# Calculated volume per atom and density of states near the Fermi level for crystals that contain tin

We calculated the volume per atom and density of states near the Fermi level of 10 crystals that contain tin with PBE in Quantum ESPRESSO, and the table collects the results. The formula alone fixes the mean atomic mass, so this column is not a calculated result.

```
crystal     structure  mean atomic mass (u)  volume per atom (Å³)  DOS within 0.2 eV of the Fermi level (states/eV per atom)
SnO2         fluorite                    50                  11.4                                                       0.02
Si3Ge5Sn2         R3m                    68                  25.1                                                       0.06
Si5Ge4Sn          R3m                    55                  23.1                                                       0.08
SiGe4Sn3         Amm2                    84                  28.0                                                       0.09
CdAgIrSn         P2_1                   133                  19.3                                                       0.25
InAuSn2         P-3m1                   137                  27.6                                                       0.37
CaCdSn2        P4/mmm                    97                  25.9                                                       0.41
CoCu2AuSn4       P3m1                   107                  19.6                                                       0.44
AlSn3           P-6m2                    96                  25.3                                                       0.55
SnPb        rock salt                   163                  31.8                                                       0.62
```

Among these crystals, SnO2 has the lowest density of states near the Fermi level, 0.02 states/eV per atom, while that of SnPb is highest, 0.62 states/eV per atom. Crystals with a higher density of states near the Fermi level mostly have a higher mean atomic mass as well. For AlSn3 and CdAgIrSn, the density of states near the Fermi level is 0.55 states/eV per atom and 0.25 states/eV per atom, and the mean atomic mass is 96 u and 133 u. Here the crystal with the higher density of states near the Fermi level has the lower mean atomic mass, against the tendency. Averaged over the 3 crystals that contain germanium, the density of states near the Fermi level is 0.08 states/eV per atom. For the remaining crystals the mean is 0.38 states/eV per atom.

Densities calculated with PBE are usually slightly too low, because the volumes are slightly too large.